**Calculated longitudinal speed of sound, elastic constant C33 and lattice parameter a for a set of crystals of space group P312**

The following table summarizes calculated longitudinal speed of sound, elastic constant C33 and lattice parameter a for 7 crystals of space group P312. The calculations employed HSE06 as implemented in the unnamed code.

```
crystal	longitudinal speed of sound (km/s)	C33 (GPa)	a (Å)
SrMnSO6	7.199	174	4.7433
Al10WMo	7.463	304	4.8798
TiAl10W	6.992	238	4.9064
TaAl10W	6.811	277	4.9205
NbAl10W	7.273	273	4.9214
SrMnWO6	5.503	123	5.0616
SrMnTeO6	6.026	128	5.0653
```

- Of all entries, SrMnTeO6 shows the largest lattice parameter a, 5.0653 Å, whereas the lattice parameter a of SrMnSO6, 4.7433 Å, is the smallest.
- The data indicate an inverse tendency: where the lattice parameter a is larger, the longitudinal speed of sound is mostly lower.
- This tendency is not without exceptions. Although NbAl10W has the larger lattice parameter a (4.9214 Å against 4.9064 Å for TiAl10W), its longitudinal speed of sound of 7.273 km/s is higher than that of TiAl10W, 6.992 km/s.